# Calculated density of states near the Fermi level and work function for films with (10-10) faces

For 8 films with (10-10) faces, density of states near the Fermi level and work function were calculated with optB88-vdW using SIESTA. The results are listed below. The calculations used structures previously relaxed with PBEsol.

\begin{tabular}{lrrrr}
\hline
crystal & crystal structure & film & DOS within 0.2 eV of the Fermi level (states/eV per atom) & work function (eV) \\
\hline
NiCu(10-10) & R-3m & 3.6 Å & 1.44 & 4.95 \\
PdTe2(10-10) & CdI2 type & 14.0 Å & 0.38 & 4.82 \\
Ta2NbN3(10-10) & P-62m & 18.0 Å & 0.32 & 4.64 \\
Mn3FeTe4(10-10) & P-3m1 & 3.5 Å & 0.77 & 4.55 \\
PtSn(10-10) & NiAs type & 3.6 Å & 0.50 & 4.51 \\
Al5Mo(10-10) & P6\_322 & 12.7 Å & 0.33 & 3.99 \\
TaN(10-10) & P-62m & 6.0 Å & 0.51 & 3.51 \\
Ba2SrPt3Sb3(10-10) & R32 & 9.1 Å & 0.53 & 3.20 \\
\hline
\end{tabular}

No clear link between work function and density of states near the Fermi level appears in these data. The largest work function in the table belongs to NiCu(10-10) at 4.95 eV, the smallest to Ba2SrPt3Sb3(10-10) at 3.20 eV.